Calculated here with PBEsol in VASP: mean nearest-neighbour distance and bulk modulus of 12 crystals of two elements, one row per crystal.

\begin{tabular}{lrrr}
\hline
crystal & structure & mean nearest-neighbour distance (Å) & bulk modulus (GPa) \\
\hline
NbH2 & fluorite & 1.955 & 193.00 \\
VN & NiAs type & 2.049 & 351.36 \\
SnH2 & I4/mmm & 2.279 & 48.67 \\
Ga3Pt2 & P-3m1 & 2.524 & 152.93 \\
NbRh3 & Cu3Au type & 2.718 & 284.09 \\
NbAl12 & Im-3 & 2.754 & 87.16 \\
BaGe2 & CdI2 type & 2.819 & 49.11 \\
AgBr & rock salt & 2.836 & 52.50 \\
MgAg2 & cubic Laves & 2.868 & 84.56 \\
YZn & CsCl type & 3.049 & 66.29 \\
NaI & rock salt & 3.196 & 17.32 \\
RbCl & P6\_3/mmc & 3.205 & 12.72 \\
\hline
\end{tabular}

Crystals with a larger mean nearest-neighbour distance tend to have a lower bulk modulus, though not in every case. An exception is MgAg2 against SnH2. Its mean nearest-neighbour distance is larger (2.868 Å against 2.279 Å), yet its bulk modulus is higher (84.56 GPa against 48.67 GPa). One more exception: YZn has a larger mean nearest-neighbour distance than BaGe2 (3.049 Å against 2.819 Å), and yet its bulk modulus of 66.29 GPa is higher than BaGe2's 49.11 GPa. The largest mean nearest-neighbour distance in the table belongs to RbCl (3.205 Å), the smallest mean nearest-neighbour distance to NbH2 (1.955 Å).